This table contains density of states near the Fermi level and work function of 8 films with (100) faces. The values come from PBEsol calculations run in Quantum ESPRESSO.

| crystal | crystal structure | film | DOS within 0.2 eV of the Fermi level (states/eV per atom) | work function (eV) |
|---|---|---|---|---|
| NiPdSiGe(100) | Pmn2_1 | 10.3 Å | 0.36 | 4.66 |
| WMoO4(100) | Cmmm | 13.9 Å | 0.40 | 5.48 |
| TaMoSi2GeC(100) | – | 8 Å, C at the surface | 0.52 | 4.62 |
| ZrCuSiAs(100) | P4/nmm | 5.5 Å | 0.62 | 4.62 |
| CoAuSiGe(100) | Pmn2_1 | 5.4 Å | 0.64 | 4.61 |
| NbPSe(100) | Immm | 5.1 Å | 0.68 | 4.55 |
| Hf4CuAg(100) | C2/m | 22.7 Å | 0.99 | 3.97 |
| CoPd(100) | Pmmn | 9.2 Å | 1.05 | 4.53 |

Of all entries, CoPd(100) shows the highest density of states near the Fermi level (1.05 states/eV per atom) and NiPdSiGe(100) the lowest (0.36 states/eV per atom). Where the density of states near the Fermi level is higher, the work function is usually smaller.

The tendency does not hold for WMoO4(100) compared with NiPdSiGe(100). With density of states near the Fermi level values of 0.40 states/eV per atom and 0.36 states/eV per atom, their work functions are 5.48 eV and 4.66 eV, so the work function of WMoO4(100) is larger. Mean density of states near the Fermi level: 0.54 states/eV per atom for the 4 crystals that contain silicon, 0.78 states/eV per atom for the remaining ones.